### Crystals that contain phosphorus: effective electron mass and band gap

Here we turn to 6 crystals that contain phosphorus. Their effective electron mass and band gap, as calculated with SCAN in VASP, are listed in the table that follows. The crystal structures used here had been relaxed beforehand with r2SCAN. The mean atomic mass in the table is not a result of the calculations but follows directly from the formula.

```
crystal            electron mass (mₑ)  mean atomic mass (u)  band gap (eV)
Al2GaIn2B3P8 (Pm)               0.493                  39.6            0.7
SnP2H5CI3 (Amm2)                0.319                  48.2            1.2
Ag6AsPSe8 (Pm)                  0.154                  86.6            0.4
AlIn7P8 (P-42m)                 0.092                  67.4            1.3
AlIn3SbP3 (Pmm2)                0.075                  73.3            0.6
In7As2P5 (C2)                   0.044                  79.2            0.6
```

The band gap ranges from 0.4 eV for Ag6AsPSe8 up to 1.3 eV for AlIn7P8. We can see a general tendency here: where the band gap is larger, the mean atomic mass is mostly lower. The tendency does not hold for AlIn7P8 and Al2GaIn2B3P8. With a larger band gap (1.3 eV against 0.7 eV), AlIn7P8 still has a higher mean atomic mass (67.4 u against 39.6 u).